For 7 crystals of space group Pnma, the minimum direct gaps were calculated with mBJ using VASP 6.6.1, and the results are given in the table. The calculations were carried out on structures that had already been relaxed with PBE. Unlike the other quantities, the mean atomic mass was not calculated but derived from the formula.

| crystal | minimum direct gap (eV) | mean atomic mass (u) |
|---|---|---|
| PbAs2S4 | 1.30 | 69.33 |
| GeF2 | 5.51 | 36.88 |
| YHO2 | 6.76 | 30.48 |
| Li3AsO4 | 6.55 | 19.97 |
| ScHO2 | 5.76 | 19.49 |
| Li3PO4 | 8.57 | 14.47 |
| Li3NO4 | 8.00 | 12.35 |

Values of the minimum direct gap range from 1.30 eV for PbAs2S4 to 8.57 eV for Li3PO4. In most cases, the mean atomic mass is lower where the minimum direct gap is larger. One deviation is seen for YHO2 compared with ScHO2: the minimum direct gap is larger for YHO2 (6.76 eV) than for ScHO2 (5.76 eV), whereas the mean atomic mass of YHO2 (30.48 u) is higher than that of ScHO2 (19.49 u).